Listed are 13 point defects in crystals that contain oxygen. For each, gap between filled and empty levels and distance to the site's neighbours were calculated with HSE06, using the unnamed code.

| crystal | crystal structure | defect | gap between filled and empty levels (eV) | mean distance to neighbours (Å) |
|---|---|---|---|---|
| SrRuP2O8 | C2/m | 3.12% N | 2.024 | 1.6762 |
| HfO2 | P4_2/nmc | 6.25% Fe | 2.136 | 1.7964 |
| Nb2O5 | C2/c | 8.33% V | 3.776 | 1.9262 |
| LiNbO3 | R3c | V-doped, cell of 40 atoms | 4.549 | 1.9292 |
| GeO2 | rutile | 25% Se | 2.615 | 1.9936 |
| Ga2O3 | C2/m | Rh-doped, cell of 30 atoms | 3.173 | 2.0324 |
| Sr4SnO6 | R-3c | Ga-doped, cell of 44 atoms | 0.568 | 2.0348 |
| ZrO2 | P2_1/c | Mn-doped, cell of 24 atoms | 3.326 | 2.0925 |
| Bi2S3O12 | C2/c | P-doped, cell of 34 atoms | 2.656 | 2.1109 |
| Ba2LaRuO6 | P-1 | F-doped, cell of 40 atoms | 1.081 | 2.1534 |
| LaCO | C2/m | Y-doped, cell of 24 atoms | 4.445 | 2.3079 |
| SrSnO3 | Imma | 16.7% S | 2.177 | 2.4795 |
| Y2O3 | P-3m1 | Se-doped, cell of 45 atoms | 4.931 | 2.7481 |

Gap between filled and empty levels and distance to the site's neighbours show no clear relation in this table.